Computed elastic constant C44 and mean nearest-neighbour distance across crystals of space group Fm-3m that contain oxygen

This table covers 14 crystals of space group Fm-3m that contain oxygen. Their elastic constant C44 and mean nearest-neighbour distance come from PBEsol calculations run in VASP 6.6.1.

| crystal | C44 (GPa) | mean nearest-neighbour distance (Å) |
|---|---|---|
| CaTi2SnO6 | 93.5 | 2.098 |
| Ba2ZrPdO6 | 81.8 | 2.180 |
| Sr6SnO8 | 50.0 | 2.346 |
| Ba2YNbO6 | 66.1 | 2.211 |
| K2TaVO6 | 111.0 | 2.073 |
| Ba2MgSO6 | 114.2 | 1.969 |
| NaCeTi2O6 | 91.3 | 2.082 |
| BaNb2PbO6 | 43.4 | 2.195 |
| BaCaTi2O6 | 115.3 | 2.122 |
| Ba2LiBrO6 | 67.9 | 2.057 |
| LaAl2BiO6 | 150.7 | 2.037 |
| SrGe2PbO6 | 145.3 | 2.071 |
| Ba2NbAlO6 | 128.2 | 2.136 |
| SrCaNb2O6 | 48.9 | 2.165 |

Of all entries, Sr6SnO8 reaches the largest mean nearest-neighbour distance (2.346 Å) and Ba2MgSO6 the smallest (1.969 Å). Crystals with a higher elastic constant C44 mostly have a smaller mean nearest-neighbour distance. The tendency fails for Ba2NbAlO6 and Ba2LiBrO6. Although Ba2NbAlO6 has the higher elastic constant C44, 128.2 GPa against 67.9 GPa, its mean nearest-neighbour distance of 2.136 Å is larger than the 2.057 Å of Ba2LiBrO6.